Table of density of states near the Fermi level and net spin moment per atom for films that contain iron

Below are the density of states near the Fermi level and net spin moment per atom of 18 films that contain iron. The values come from revPBE calculations done in SIESTA 5.4.2, not from measurement. The relaxation of the structures was carried out with PBEsol, before the calculations reported here.

```
crystal            crystal structure                     film  DOS within 0.2 eV of the Fermi level (states/eV per atom)  net moment per atom (μB)
FePd3(111)                Cu3Au type                    8.8 Å                                                       0.77                      1.05
NbFeO4(100)                     Cmmm                   13.0 Å                                                       0.37                      0.75
FeCoNi(100)                     I4mm                    4.9 Å                                                       1.18                      1.71
Fe3Ni(111)                Cu3Au type                    8.1 Å                                                       1.10                      2.11
Fe2Co3Ni3(111)                     –   8 Å, Co at the surface                                                       0.93                      1.59
FeCo4(110)                    I4/mmm                    6.9 Å                                                       1.07                      1.92
Fe2Ni3Pd3(111)                     –   8 Å, Pd at the surface                                                       0.72                      1.10
Fe3Pt(111)                Cu3Au type                    8.5 Å                                                       1.13                      2.20
Mn2CrFeAs4(010)                    –  12 Å, Fe at the surface                                                       0.67                      0.94
Mg3Fe3Br2F10(100)                  –  10 Å, Br at the surface                                                       0.56                      0.65
Mn6Fe9Pt5(111)                     –  11 Å, Mn at the surface                                                       1.08                      2.43
FeCoO2(110)                   P4/mmm                    6.3 Å                                                       0.91                      1.74
Fe4Ni(100)                      C2/m                    5.7 Å                                                       0.99                      2.36
SrFe2O3(100)                    Cmmm                    3.8 Å                                                       0.53                      1.33
Fe2CoPd(110)                  P4/mmm                    7.6 Å                                                       0.84                      2.00
Fe9Pt5Ru6(111)                     –  11 Å, Ru at the surface                                                       1.32                      1.16
FeNi3(111)                         –   8 Å, Ni at the surface                                                       0.78                      1.22
Fe2Ni3Pt3(111)                     –   8 Å, Pt at the surface                                                       0.72                      1.09
```

Mn6Fe9Pt5(111) has the largest net spin moment per atom in the table, 2.43 μB, and Mg3Fe3Br2F10(100) the smallest, 0.65 μB. In most cases, the crystal with the larger net spin moment per atom also has the higher density of states near the Fermi level. Compare Fe2CoPd(110) and Fe9Pt5Ru6(111): Fe2CoPd(110) has a larger net spin moment per atom, 2.00 μB against 1.16 μB, and still its density of states near the Fermi level of 0.84 states/eV per atom is lower than the 1.32 states/eV per atom of Fe9Pt5Ru6(111).